Results for crystals of space group Pm: density and mean nearest-neighbour distance

We calculated the density and mean nearest-neighbour distance of 9 crystals of space group Pm with PBE+D3(BJ), using the unnamed code, and collected the results in this table. The mean atomic mass isn't a calculated result. It follows directly from the formula.

| crystal | density (g/cm³) | mean atomic mass (u) | mean nearest-neighbour distance (Å) |
|---|---|---|---|
| ZrHfSn2S8 | 4.730 | 64 | 2.543 |
| Ti2W2SeS7 | 5.843 | 64 | 2.414 |
| WTeS | 9.098 | 114 | 2.509 |
| TiPtSe2S2 | 6.627 | 78 | 2.416 |
| SbAs7 | 6.099 | 81 | 2.562 |
| NbMo3Se8 | 6.992 | 84 | 2.548 |
| Ge4TeSeS6 | 4.572 | 57 | 2.449 |
| Bi3SbTe6 | 7.575 | 151 | 3.065 |
| WMo3Se2S6 | 6.335 | 68 | 2.420 |

The density ranges from 4.572 g/cm³ for Ge4TeSeS6 up to 9.098 g/cm³ for WTeS. Crystals with a higher density tend to have a higher mean atomic mass as well. WTeS and Bi3SbTe6 go against the trend. With 9.098 g/cm³ against 7.575 g/cm³, WTeS has the higher density, yet its mean atomic mass of 114 u is lower than the 151 u of Bi3SbTe6. The volume per atom explains why Bi3SbTe6 is less dense than WTeS despite its heavier atoms: 33.2 Å³ for Bi3SbTe6 against 20.9 Å³ for WTeS. With density equal to mean atomic mass over volume per atom, the extra room wins out over the higher mass.